**Calculated Debye temperature and bulk modulus of crystals that contain thorium**

Calculations with PBEsol in the unnamed plane-wave code yield the Debye temperature and bulk modulus of 16 crystals that contain thorium, which the table collects.

```
crystal              elastic Debye temperature (K)  bulk modulus (GPa)
ThAl (Cmcm)                                    227               74.49
ThWB4 (Cmmm)                                   624              244.65
Th2SiGeTe2 (P4/mmm)                            268               84.88
ThPd2Ge2 (I4/mmm)                              277              144.84
ThGa (Cmcm)                                    238               84.65
ThRu3Si2 (P6/mmm)                              405              211.16
ThRh (Cmcm)                                    160              128.04
ThHf2O6 (P-31m)                                388              173.21
ThRu2Ge2 (I4/mmm)                              337              168.64
Th3LaZn2 (Fmm2)                                185               67.05
ThVB4 (Cmmm)                                   711              225.05
ThSc3 (Cu3Au type)                             259               56.24
ThAu (Cmcm)                                    154              102.32
ThSbSe (P4/nmm)                                234               87.69
ThCo2 (cubic Laves)                            248              163.51
ThLa3Zn2 (Fmm2)                                175               51.06
```

Of the crystals in the table, ThVB4 has the highest Debye temperature, 711 K, and ThAu the lowest Debye temperature, 154 K. The Debye temperature and the bulk modulus mostly rise together: crystals with a higher Debye temperature usually show a higher bulk modulus. ThSc3 and ThRh depart from this pattern. The Debye temperature is higher for ThSc3 (259 K) than for ThRh (160 K), yet the bulk modulus of ThSc3, at 56.24 GPa, is lower than the 128.04 GPa found for ThRh. The tendency also fails for ThAl and ThAu. Of the two, ThAl has the higher Debye temperature, at 227 K against 154 K, while its bulk modulus (74.49 GPa) is lower than that of ThAu (102.32 GPa).